Point defects in crystals that contain oxygen: distance to the site's neighbours, maximum gap near the Fermi level and substitution energy from calculation

For 13 point defects in crystals that contain oxygen, the distance to the site's neighbours, maximum gap near the Fermi level and substitution energy were computed with r2SCAN+D3(BJ) in the unnamed plane-wave code, and the results appear in the table.

| crystal | crystal structure | defect | mean distance to neighbours (Å) | max. gap near the Fermi level (eV) | substitution energy (eV) |
|---|---|---|---|---|---|
| MgZn2O3 | Pmm2 | Y-doped, cell of 48 atoms | 2.13 | 1.761 | -0.54 |
| ScNbO4 | P2/c | Y-doped, cell of 24 atoms | 2.24 | 4.021 | -0.18 |
| Na2O | antifluorite | Mg-doped, cell of 48 atoms | 2.07 | 2.525 | -0.23 |
| Ta2O5 | Cmmm | Re-doped, cell of 28 atoms | 1.95 | 1.128 | 5.80 |
| GaBiTeO6 | P312 | Ge-doped, cell of 54 atoms | 1.90 | 2.670 | 2.40 |
| LaAlO3 | R-3c | Ca-doped, cell of 40 atoms | 2.68 | 4.432 | 3.83 |
| Ta2VO6 | P4_2/mnm | F-doped, cell of 36 atoms | 2.19 | 0.288 | 0.79 |
| Ba2LaTaO6 | R-3 | Ti-doped, cell of 40 atoms | 1.97 | 3.680 | 2.71 |
| Te6Br2O11 | Cmcm | Bi-doped, cell of 38 atoms | 2.19 | 3.322 | 0.30 |
| TiAl2O5 | Cmcm | Zn-doped, cell of 48 atoms | 2.02 | 3.037 | 6.43 |
| HfO2 | Pca2_1 | F-doped, cell of 24 atoms | 2.27 | 4.859 | 2.43 |
| GeO2 | P3_121 | F-doped, cell of 27 atoms | 2.10 | 2.930 | 1.63 |
| MgZnO2 | P-4m2 | Sn-doped, cell of 32 atoms | 2.21 | 1.667 | 2.21 |

- There was no obvious pattern connecting the distance to the site's neighbours to the substitution energy in this set.
- Similar distances to the site's neighbours did not mean similar substitution energies: Re-doped Ta2O5 and Ti-doped Ba2LaTaO6 had 1.95 Å and 1.97 Å, but 5.80 eV and 2.71 eV.
- No crystal in the table exceeded the substitution energy of Zn-doped TiAl2O5, which came to 6.43 eV, and none fell below the -0.54 eV of Y-doped MgZn2O3.